The table below holds the mean nearest-neighbour distance and density for 18 crystals that contain arsenic. All values are computed with PBE in VASP 6.6.1.

| crystal | structure | mean nearest-neighbour distance (Å) | density (g/cm³) |
|---|---|---|---|
| Al5Ga3As8 | P3m1 | 2.482 | 4.146 |
| PdAs2 | Pa-3 | 2.484 | 7.584 |
| Ba2NbAsO6 | P4/mmm | 2.197 | 6.163 |
| AlIn2AsN4 | I-42m | 2.017 | 5.563 |
| Sn3SbAs2 | Immm | 2.904 | 6.621 |
| Ga4In2Sb4AsP | Pm | 2.585 | 5.211 |
| Rb5Ca2As3 | I4/mmm | 3.418 | 3.243 |
| AlGa2As2N | P3m1 | 2.207 | 4.700 |
| Al5InAs3N3 | P3m1 | 2.112 | 4.218 |
| Al2In3AsP4 | Cm | 2.462 | 4.034 |
| Ga6Sb2As3P | P3m1 | 2.665 | 6.085 |
| Al2SbAs | Cm | 2.539 | 3.894 |
| Rb3As5O9 | P31m | 1.965 | 3.378 |
| Ga2In3As2N3 | Imm2 | 2.249 | 6.026 |
| Co2NiAuAs2 | P-62m | 2.403 | 10.403 |
| Li2BiAsF12 | P-1 | 1.915 | 3.934 |
| GaAl3As4 | P3m1 | 2.481 | 3.961 |
| ScAlGa4As6 | Cm | 2.498 | 4.495 |

The mean nearest-neighbour distance and the density do not follow each other in any clear way here. In this table Rb5Ca2As3 reaches the largest mean nearest-neighbour distance, 3.418 Å, while Li2BiAsF12 has the smallest mean nearest-neighbour distance, 1.915 Å.